**Lattice parameter a and formation energy in crystals of space group I4mm that contain sulfur**

The values in the following table are the lattice parameter a and formation energy of 9 crystals of space group I4mm that contain sulfur. I obtained them from PBE calculations carried out in the unnamed plane-wave code. These calculations say nothing about whether each crystal can be made. Some of them exist only on paper.

```
crystal        a (Å)  formation energy (eV/atom)
Ge4SnTe2S3     3.984                      −0.126
CdHgSn2PbS5    4.072                      −0.368
MgCdSn2PbS5    4.078                      −0.624
ZnCdSn2PbS5    4.091                      −0.446
Cd4SnTe2S3     4.193                      −0.362
SnPb4Te2S3     4.396                      −0.433
ZrHf3Si4S4     4.993                      −1.156
Zr3HfSi4S4     5.008                      −1.203
Zr2Hf2Si4Se3S  5.027                      −1.068
```

On the whole, the formation energy is lower where the lattice parameter a is larger. Compare Cd4SnTe2S3 and MgCdSn2PbS5. Although the lattice parameter a of Cd4SnTe2S3 (4.193 Å) is larger than that of MgCdSn2PbS5 (4.078 Å), the formation energy of Cd4SnTe2S3 (−0.362 eV/atom) is higher than that of MgCdSn2PbS5 (−0.624 eV/atom). A mean lattice parameter a of 5.009 Å for the 3 crystals that contain zirconium stands against a mean of 4.136 Å for all others.